Calculated basal-plane product of resistivity and mean free path, lattice parameter a and basal-plane Drude plasma energy of crystals of space group P4mm

For 10 crystals of space group P4mm, the table gives basal-plane product of resistivity and mean free path, lattice parameter a and basal-plane Drude plasma energy. The values come from r2SCAN calculations that I run in the unnamed code.

<table>
<tr><th>crystal</th><th>basal-plane product of resistivity and mean free path (×10⁻¹⁶ Ω m²)</th><th>a (Å)</th><th>basal-plane Drude plasma energy (eV)</th></tr>
<tr><td>NiRuSi2</td><td>22.76</td><td>3.10</td><td>2.9</td></tr>
<tr><td>HfTaNbRu3</td><td>12.14</td><td>3.13</td><td>4.1</td></tr>
<tr><td>TaAlRhRu</td><td>11.60</td><td>3.00</td><td>4.9</td></tr>
<tr><td>ZrTaNbRu3</td><td>10.93</td><td>3.12</td><td>4.5</td></tr>
<tr><td>TiTaNbRu3</td><td>10.91</td><td>3.07</td><td>4.7</td></tr>
<tr><td>TiCuRhW</td><td>10.67</td><td>3.13</td><td>4.1</td></tr>
<tr><td>Al3NiCuPt</td><td>9.48</td><td>2.98</td><td>6.9</td></tr>
<tr><td>TaAl3Cu2</td><td>9.04</td><td>2.77</td><td>6.1</td></tr>
<tr><td>TaAlCoIr</td><td>8.97</td><td>2.85</td><td>5.5</td></tr>
<tr><td>NiCu2Ag</td><td>8.53</td><td>2.73</td><td>5.9</td></tr>
</table>

On the whole, the lattice parameter a falls as the basal-plane Drude plasma energy rises: where the basal-plane Drude plasma energy is higher, the lattice parameter a tends to be smaller. Compare Al3NiCuPt with NiCu2Ag. The basal-plane Drude plasma energy is 6.9 eV for Al3NiCuPt and 5.9 eV for NiCu2Ag. The lattice parameter a is 2.98 Å and 2.73 Å. So Al3NiCuPt has the higher basal-plane Drude plasma energy and yet the larger lattice parameter a. Al3NiCuPt has the highest basal-plane Drude plasma energy in the table, 6.9 eV, and NiRuSi2 the lowest, 2.9 eV. Take TiTaNbRu3 4.7 eV, ZrTaNbRu3 4.5 eV, HfTaNbRu3 4.1 eV: one element moves down its group, and each step lowers the basal-plane Drude plasma energy.